## Results for point defects in crystals that contain tantalum: outward shift of the neighbours, maximum shift of a host atom and defect formation energy

The table lists the outward shift of the neighbours, maximum shift of a host atom and defect formation energy of 9 point defects in crystals that contain tantalum, calculated with PET-OMAD-S in UPET.

```
crystal     crystal structure                                                     defect  mean outward shift of neighbours (Å)  max. shift of a host atom (Å)  defect formation energy (eV)
HfTa2NbC4                C2/m                        Hf-on-Ta antisite, cell of 32 atoms                                  0.03                          0.037                          -0.8
Ti2TaAl5               P4/mmm                        Al-on-Ta antisite, cell of 32 atoms                                 -0.03                          0.097                          -0.2
TaSi3Ge2C2                 Pm          Si-on-Ge antisite (2-fold site), cell of 32 atoms                                 -0.05                          0.054                           0.1
TaNb4Mo5               P4/mmm          Ta-on-Mo antisite (site 3 of 3), cell of 40 atoms                                  0.04                          0.037                           0.2
HfTa2C3                I4/mmm                        Ta-on-Hf antisite, cell of 30 atoms                                 -0.03                          0.033                           0.7
HfTaSi2                  R-3m                               Hf vacancy, cell of 27 atoms                                 -0.41                          0.541                           2.1
TaWSi4                   Cmmm  Si vacancy (next to 5 Si, 3 Ta and 2 W), cell of 35 atoms                                  0.00                          0.077                           2.7
Ta2Nb3P5                P-6m2                  P vacancy (site 2 of 3), cell of 29 atoms                                 -0.02                          0.034                           4.3
TaSi5C6                  P3m1                 Si vacancy (site 2 of 5), cell of 47 atoms                                  0.19                          0.211                           6.1
```

Among these crystals, the defect formation energy of the Si vacancy in TaSi5C6 is highest, at 6.1 eV. That of the Hf-on-Ta antisite in HfTa2NbC4 is lowest, at -0.8 eV. The defect formation energy varies without a discernible dependence on the outward shift of the neighbours. Only neutral defects are treated, with energies computed for exchange of atoms with the pure elements.